Mean nearest-neighbour distance, density and formation energy of crystals that contain indium

For 19 crystals that contain indium, we calculated the mean nearest-neighbour distance, density and formation energy. The calculations used PET-OMat-S and were carried out in UPET. The mean atomic mass needs no simulation. Each formula determines it.

| crystal | structure | mean nearest-neighbour distance (Å) | mean atomic mass (u) | density (g/cm³) | formation energy (eV/atom) |
|---|---|---|---|---|---|
| Y2AlInN4 | P-4m2 | 2.1358 | 47.0 | 5.118 | -0.992 |
| Al2GaInN4 | I-4 | 1.9489 | 36.8 | 5.051 | -0.814 |
| LiInTe2 | I-42d | 2.7970 | 94.2 | 4.584 | -0.648 |
| AlGa8InAs10 | P-4 | 2.4985 | 72.4 | 4.943 | -0.331 |
| Ga2In2AsP3 | R3m | 2.4807 | 67.1 | 4.570 | -0.266 |
| In4SbAs3 | Amm2 | 2.7041 | 100.7 | 5.332 | -0.189 |
| Ga4InSb3P2 | R3m | 2.5256 | 82.1 | 4.976 | -0.178 |
| GaInSbAs | Pmm2 | 2.6263 | 95.3 | 5.299 | -0.168 |
| In4Sb3As | P-43m | 2.7776 | 112.4 | 5.372 | -0.133 |
| GaIn4Sb3P2 | R3m | 2.6517 | 95.6 | 5.120 | -0.131 |
| AlGaIn2Sb4 | I-4 | 2.7441 | 101.7 | 5.094 | -0.122 |
| GaIn3Sb4 | P-43m | 2.7807 | 112.7 | 5.365 | -0.110 |
| Ga3In2TlSb6 | Pmm2 | 2.7610 | 114.5 | 5.655 | -0.070 |
| In3P2N | Imm2 | 2.3282 | 70.1 | 5.174 | -0.069 |
| GaIn7 | Cmmm | 3.2639 | 109.2 | 6.891 | 0.012 |
| In5BSbAs4P | Pm | 2.4845 | 86.4 | 5.288 | 0.014 |
| Ga3InSb2N6 | P31m | 2.0342 | 54.3 | 6.063 | 0.111 |
| InAg4Sn2Sb | I4/mmm | 2.9066 | 113.2 | 7.599 | 0.161 |
| Mn3In2Re3C2 | P4mm | 2.1756 | 97.7 | 11.889 | 0.196 |

The formation energy and the density mostly move together. A higher formation energy usually comes with a higher density. AlGaIn2Sb4 and In4SbAs3 break the pattern. The formation energy of AlGaIn2Sb4, -0.122 eV/atom, is higher than the -0.189 eV/atom of In4SbAs3. Even so, its density is lower: 5.094 g/cm³ against 5.332 g/cm³. Mn3In2Re3C2 has the highest density in the table. The lowest belongs to Ga2In2AsP3.